# Calculated density of states near the Fermi level and lattice parameter a of crystals of space group Pmn2_1 that contain boron

Each row gives density of states near the Fermi level and lattice parameter a for one of 16 crystals of space group Pmn2_1 that contain boron. The values come from PBEsol calculations in VASP 6.6.1.

| crystal | DOS within 0.2 eV of the Fermi level (states/eV per atom) | a (Å) |
|---|---|---|
| CoNiB2 | 0.5 | 2.971 |
| ScTaB2 | 0.5 | 3.135 |
| NiPdB2 | 0.4 | 3.026 |
| HgSnB2C | 0.3 | 2.872 |
| ZnSiB2C | 0.1 | 2.880 |
| NiPdB | 0.3 | 3.027 |
| CrCoB2 | 0.9 | 2.941 |
| GaBSbN | 0.1 | 3.451 |
| Mn2SiB | 0.5 | 3.036 |
| FeCoB2 | 0.6 | 2.985 |
| CoPtB2 | 0.4 | 3.005 |
| ZnNiB | 0.3 | 3.381 |
| Mn2GeB | 0.7 | 2.921 |
| NiAuB | 0.2 | 3.303 |
| HgSiB2C | 0.1 | 2.896 |
| Mn2GaB | 0.6 | 2.849 |

The lattice parameter a ranges from 2.849 Å for Mn2GaB to 3.451 Å for GaBSbN. Knowing the density of states near the Fermi level of a crystal here says little about its lattice parameter a.